## Computed values of net spin moments per atom for crystals of space group I4/mmm

The table lists the net spin moments per atom of 10 crystals of space group I4/mmm, calculated with optB86b-vdW in VASP 6.6.1. Before these calculations, the structures were relaxed with PBEsol. The mean atomic mass requires no calculation of the crystal. It follows from the formula alone.

```
crystal        net moment per atom (μB)  mean atomic mass (u)
BaMn2Al2                          0.000                  60.2
BaMnSb2                           0.000                 108.9
LaCo2As2                          0.330                  81.3
Ta2AlRuPb4O12                     0.050                  75.5
Ta2FeRuPb4O12                     0.300                  77.0
La2NiO4                           0.104                  57.2
Nb4CrN5                           0.265                  49.4
BaMn2Sn2                          0.000                  96.9
BaMn2Si2                          0.000                  60.7
Nb4VN5                            0.103                  49.3
```

The mean atomic mass does not follow the net spin moment per atom in any recognisable way within this table.